## Calculated density of states near the Fermi level and change in volume per atom of point defects in crystals that contain niobium

In this exercise we work with 9 point defects in crystals that contain niobium, whose density of states near the Fermi level and change in volume per atom were computed at the WC level in GPAW.

| crystal | crystal structure | defect | DOS within 0.4 eV of the Fermi level (states/eV per atom) | change in volume (%) |
|---|---|---|---|---|
| Nb3Ir | Pm-3n | 25% Pt | 0.83 | 0.36 |
| Ta2NbN3 | P-62c | 25% V | 0.17 | -2.95 |
| Nb2AlCu | Pmmm | 25% Zn, +1% biaxial strain in the (001) plane | 0.61 | 0.90 |
| NbN | WC type | 25% Sn, +0.75% biaxial strain in the (0001) plane | 0.28 | 3.74 |
| TiNbN2 | Pmm2 | 25% C | 0.66 | 2.02 |
| Nb | bcc | 12.5% V | 1.39 | -2.99 |
| Nb2AlC | P6_3/mmc | 25% Sn | 0.42 | 2.15 |
| NbSiC2 | P3m1 | 25% N | 0.39 | -2.37 |
| NbRh3 | Cu3Au type | 16.7% Pd | 0.65 | 0.78 |

Plotted against each other, change in volume per atom and density of states near the Fermi level would show no clear trend in this table. Both Ta2NbN3 with 25% V and Nb with 12.5% V have close values of change in volume per atom (-2.95 % and -2.99 %), yet Ta2NbN3 with 25% V has a density of states near the Fermi level of 0.17 states/eV per atom and Nb with 12.5% V one of 1.39 states/eV per atom.

Averaged over the 3 crystals that contain nitrogen, the density of states near the Fermi level comes to 0.37 states/eV per atom, compared with 0.71 states/eV per atom for the rest. At the top of the range stands Nb with 12.5% V, with a density of states near the Fermi level of 1.39 states/eV per atom. At the bottom stands Ta2NbN3 with 25% V, with 0.17 states/eV per atom.